Results for crystals that contain gallium, band gaps

Calculated band gaps are given for 15 crystals that contain gallium. The calculations were done with PBE in CP2K. Before these calculations, the structures had been relaxed with PBEsol. The mean atomic mass is not a result of the calculations. It follows from the formula.

| crystal | band gap (eV) | mean atomic mass (u) |
|---|---|---|
| La2Al3Ga3Pd2Pt2 (P-3m1) | 0.000 | 97.6 |
| CeGa2Co2 (I4/mmm) | 0.000 | 79.5 |
| GaInSe2 (P4/mmm) | 0.000 | 85.6 |
| Ga2Rh5As (Pbam) | 0.000 | 91.1 |
| AlGaSb4As6 (P3m1) | 0.000 | 86.1 |
| Ga4Ni3 (C2/m) | 0.000 | 65.0 |
| GaIn2Ag12Sn (I4/mmm) | 0.000 | 107.0 |
| AlGa3P2N2 (Cm) | 0.328 | 40.8 |
| Al6GaSb7 (I-4m2) | 0.986 | 77.4 |
| Ga2AsP (Cm) | 1.006 | 61.3 |
| YAl2Ga4InN8 (Pm) | 1.511 | 40.5 |
| ScGaIn2O6 (P-3m1) | 1.796 | 44.0 |
| Al2Ga2GeO8 (C2/m) | 2.996 | 30.3 |
| Al3GaO6 (Cm) | 3.845 | 24.7 |
| Sc3GaO6 (R3) | 4.344 | 30.1 |

When the crystals are compared, a larger band gap is usually matched by a lower mean atomic mass. Ga2AsP is an exception. Its band gap is larger than that of AlGa3P2N2 (1.006 eV against 0.328 eV). Yet its mean atomic mass, 61.3 u, is higher than that of AlGa3P2N2, 40.8 u. Averaged over the 4 crystals that contain oxygen, the band gap is 3.245 eV. Averaged over the others, it is 0.348 eV.